# Films that contain aluminium: ionisation energy, band gap and electron affinity

For 12 films that contain aluminium, we calculated the ionisation energy, band gap and electron affinity with r2SCAN, using VASP, and collect the results here.

```json
[
  {"crystal": "Al2B3As5(100)", "crystal structure": "C2", "film": "4.1 Å", "ionisation energy (eV)": 4.734, "band gap (eV)": 0.48, "electron affinity (eV)": 4.26},
  {"crystal": "AlAs(110)", "crystal structure": "zinc blende", "film": "6.0 Å", "ionisation energy (eV)": 5.602, "band gap (eV)": 0.62, "electron affinity (eV)": 4.98},
  {"crystal": "Sc2AlN3(001)", "crystal structure": "I4/mmm", "film": "6.5 Å", "ionisation energy (eV)": 3.039, "band gap (eV)": 1.17, "electron affinity (eV)": 1.87},
  {"crystal": "AlIn2SbAs2(100)", "crystal structure": "Imm2", "film": "8.7 Å", "ionisation energy (eV)": 5.092, "band gap (eV)": 1.27, "electron affinity (eV)": 3.83},
  {"crystal": "AlGa2SbAs2(100)", "crystal structure": "I-4m2", "film": "4.1 Å", "ionisation energy (eV)": 5.114, "band gap (eV)": 1.36, "electron affinity (eV)": 3.76},
  {"crystal": "Al3GaP2N2(11-20)", "crystal structure": "P3m1", "film": "8.7 Å", "ionisation energy (eV)": 5.290, "band gap (eV)": 1.37, "electron affinity (eV)": 3.92},
  {"crystal": "ScAlIn2N4(010)", "crystal structure": "Cm", "film": "8.5 Å", "ionisation energy (eV)": 4.960, "band gap (eV)": 1.48, "electron affinity (eV)": 3.48},
  {"crystal": "Al2InSb3(11-20)", "crystal structure": "P3m1", "film": "4.4 Å", "ionisation energy (eV)": 5.273, "band gap (eV)": 1.65, "electron affinity (eV)": 3.62},
  {"crystal": "Ga3AlAs4(11-20)", "crystal structure": "P3m1", "film": "4.0 Å", "ionisation energy (eV)": 5.808, "band gap (eV)": 2.14, "electron affinity (eV)": 3.67},
  {"crystal": "GaAlN2(100)", "crystal structure": "Pca2_1", "film": "13.6 Å", "ionisation energy (eV)": 5.836, "band gap (eV)": 2.62, "electron affinity (eV)": 3.21},
  {"crystal": "AlN(10-10)", "crystal structure": "wurtzite", "film": "10.8 Å", "ionisation energy (eV)": 5.817, "band gap (eV)": 3.17, "electron affinity (eV)": 2.64},
  {"crystal": "NbAlO4(001)", "crystal structure": "C2/m", "film": "12.3 Å", "ionisation energy (eV)": 7.152, "band gap (eV)": 3.71, "electron affinity (eV)": 3.44}
]
```

As the ionisation energy rises, the band gap mostly rises too, though not in every case. AlAs(110) runs against this trend: its ionisation energy is higher than that of ScAlIn2N4(010) (5.602 eV against 4.960 eV), yet its band gap, at 0.62 eV, is smaller than the 1.48 eV of ScAlIn2N4(010).

Averaged over the 5 entries that contain arsenic, the band gap is 1.17 eV. For the rest it is 2.17 eV. The largest band gap in the table belongs to NbAlO4(001) (3.71 eV), the smallest to Al2B3As5(100) (0.48 eV).